Below are calculated values of the band gap and maximum atomic spin moment for 6 crystals of space group Amm2, obtained with LAK in VASP. The geometries used here come from earlier relaxations with r2SCAN. The mean atomic mass needs no calculation, as it follows from the formula alone.

| crystal | mean atomic mass (u) | band gap (eV) | max. spin moment of an atom (μB) |
|---|---|---|---|
| LiHf2FeO6 | 51.6 | 1.2 | 4.1 |
| FeCo3Ni4B4 | 42.6 | 0.0 | 2.9 |
| Fe3CoNi4B4 | 42.0 | 0.0 | 2.7 |
| Ti2Al5Ag | 42.3 | 0.0 | 0.4 |
| NaHf2FeO6 | 53.2 | 1.2 | 4.1 |
| KHf2FeO6 | 54.8 | 1.3 | 4.1 |

For the 3 crystals that contain oxygen, the mean maximum atomic spin moment comes to 4.1 μB, and for the rest it comes to 2.0 μB. The maximum atomic spin moment and the band gap broadly rise together: a larger maximum atomic spin moment usually comes with a larger band gap.